**Computed surface energy and mean nearest-neighbour distance for films with (010) faces**

For 10 films with (010) faces, the surface energy and mean nearest-neighbour distance were calculated with MACE-MPA-0+D3(BJ), using MACE 0.3.16. The results are given in the following table.

<table>
<tr><th>crystal</th><th>crystal structure</th><th>film</th><th>surface energy (J/m²)</th><th>mean nearest-neighbour distance (Å)</th></tr>
<tr><td>K3Na2Cl5(010)</td><td>Immm</td><td>9.1 Å</td><td>0.2</td><td>2.9429</td></tr>
<tr><td>BiSI(010)</td><td>Pnma</td><td>4.2 Å</td><td>0.3</td><td>2.7800</td></tr>
<tr><td>LiInSe2(010)</td><td>Pna2_1</td><td>12.8 Å</td><td>0.6</td><td>2.5155</td></tr>
<tr><td>InSe(010)</td><td>Pnnm</td><td>22.1 Å</td><td>0.6</td><td>2.6881</td></tr>
<tr><td>SrSO3(010)</td><td>P2_1/m</td><td>7.9 Å</td><td>0.8</td><td>1.7390</td></tr>
<tr><td>Au2O3(010)</td><td>Fdd2</td><td>12.8 Å</td><td>1.3</td><td>1.9991</td></tr>
<tr><td>YTaO4(010)</td><td>C2/c</td><td>11.1 Å</td><td>1.5</td><td>1.9498</td></tr>
<tr><td>SnSiO4(010)</td><td>Cmmm</td><td>9.7 Å</td><td>1.6</td><td>1.8576</td></tr>
<tr><td>Ge2SiN4(010)</td><td>P2_1/m</td><td>6.1 Å</td><td>2.2</td><td>1.7267</td></tr>
<tr><td>TiPtSi(010)</td><td>Pnma</td><td>7.6 Å</td><td>2.9</td><td>2.4544</td></tr>
</table>

On the whole, the mean nearest-neighbour distance decreased as the surface energy increased, so that crystals with a higher surface energy mostly had a smaller mean nearest-neighbour distance. This did not hold for TiPtSi(010) and SrSO3(010). The surface energy of TiPtSi(010), 2.9 J/m², exceeded that of SrSO3(010), 0.8 J/m², but the mean nearest-neighbour distance of TiPtSi(010) was larger, at 2.4544 Å against 1.7390 Å.